Calculations with HSE06@PBE in GPAW 26.7.0 were carried out for 9 crystals with the cubic perovskite structure that contain oxygen. The resulting minimum direct gaps are summarized in the table. Prior to these calculations, the structures were relaxed with PBEsol. The mean atomic mass listed in the table is obtained from the formula alone, not from the calculations.

```
crystal	minimum direct gap (eV)	mean atomic mass (u)
AlBiO3	3.042	56.8
KNbO3	4.058	36.0
SrZrO3	5.588	45.4
CaZrO3	5.655	35.9
CaSnO3	4.519	41.4
BaZrO3	5.295	55.3
SrHfO3	5.873	62.8
NaTaO3	4.832	50.4
ZrSnO3	2.738	51.6
```

Values of the minimum direct gap range from 2.738 eV for ZrSnO3 to 5.873 eV for SrHfO3. For the crystals considered here, minimum direct gap and mean atomic mass vary largely independently of each other. The minimum direct gap diminishes monotonically as one element is moved down its group: CaZrO3 5.655 eV, SrZrO3 5.588 eV, BaZrO3 5.295 eV.